Below are 16 crystals that contain lithium with their elastic constant C11, Young's modulus and bulk modulus, all computed with PET-OMat-S using UPET 0.3.1.

```
crystal,structure,C11 (GPa),Young's modulus (GPa),bulk modulus (GPa)
Li12CrMoN8,P-4m2,185.4,162.44,83.38
CsLiBr2,P4/nmm,21.6,13.87,13.83
LiMgSn,half-Heusler,60.2,33.15,43.35
LiCe2ZnIn2,P-6m2,87.7,72.48,48.06
BaLi2Se2,I4/mmm,82.0,52.73,37.23
LiAg3Cl4,P-43m,30.7,13.02,27.43
Li3Ga,Fm-3m,35.1,38.57,26.55
Li2Ag,P6/mmm,49.3,35.43,33.44
Li2AlPt,F-43m,109.4,97.04,83.70
LiAgPd2,Heusler,98.0,41.48,96.18
Li2Cu2SnS4,I-42m,70.8,48.86,44.21
LiLa2NiSb4,P-4m2,107.6,75.40,60.75
KLiZrN2,P-4m2,132.2,62.49,55.93
SrLiGaP2,I-4m2,136.2,67.65,53.15
Li3Ge2,P4/mbm,48.4,46.88,34.13
Li2CrCoP2,P-4m2,116.9,95.86,60.85
```

Sorting by elastic constant C11 roughly sorts by bulk modulus as well, with higher bulk moduli mostly among crystals of higher elastic constant C11. An exception: SrLiGaP2 has a higher elastic constant C11 than LiAgPd2 (136.2 GPa against 98.0 GPa), yet its bulk modulus is lower (53.15 GPa against 96.18 GPa). Of all entries, Li12CrMoN8 reaches the highest elastic constant C11, 185.4 GPa, while CsLiBr2 has the lowest elastic constant C11, 21.6 GPa.